Calculated bulk modulus, Young's modulus and volume per atom of crystals that contain platinum

Here 16 crystals that contain platinum are compared by their bulk modulus, Young's modulus and volume per atom, each value calculated with PET-OMat-S as implemented in UPET.

| crystal | bulk modulus (GPa) | Young's modulus (GPa) | volume per atom (Å³) |
|---|---|---|---|
| MnFe2Ni8Pt (Pmm2) | 168.66 | 237 | 11.57 |
| MnFe4Ni8PdPt2 (Fmm2) | 147.98 | 203 | 12.21 |
| FeCoNiPt (Cm) | 155.46 | 210 | 12.46 |
| Cu6PdPt (Fm-3m) | 163.66 | 156 | 12.80 |
| Mn2Fe2Ni7Pt5 (I-42m) | 169.43 | 222 | 12.87 |
| Mn3FeNi7Pt5 (P2) | 171.92 | 230 | 12.91 |
| Ni2Pt2Si3Ge (P4mm) | 154.32 | 133 | 13.80 |
| CoPt2RuSi4 (Pm) | 186.76 | 221 | 14.05 |
| NbPtSi2 (P4/mmm) | 181.08 | 100 | 14.83 |
| NiPd2PtSi2Ge2 (Pm) | 139.62 | 138 | 15.20 |
| ZrTi6PtSi8 (Pm) | 137.50 | 169 | 15.34 |
| Pd3PtGe4 (Cmc2_1) | 126.69 | 121 | 16.69 |
| Pt2RuMo3Si3 (P3m1) | 191.64 | 93 | 16.87 |
| PtBi (CsCl type) | 107.90 | 40 | 21.82 |
| Zr2PtSnS8 (C2/c) | 35.27 | 51 | 23.12 |
| La2AuPt3Sn4 (Amm2) | 93.45 | 45 | 23.82 |

As a rule, though not without exceptions, a higher Young's modulus goes with a smaller volume per atom in this table. Mn3FeNi7Pt5 runs against this trend. Its Young's modulus is higher than that of MnFe4Ni8PdPt2 (230 GPa against 203 GPa), yet its volume per atom is larger (12.91 Å³ against 12.21 Å³). The 5 crystals that contain iron have a mean Young's modulus of 220 GPa. The others average 115 GPa. The Young's modulus ranges from 40 GPa for PtBi up to 237 GPa for MnFe2Ni8Pt.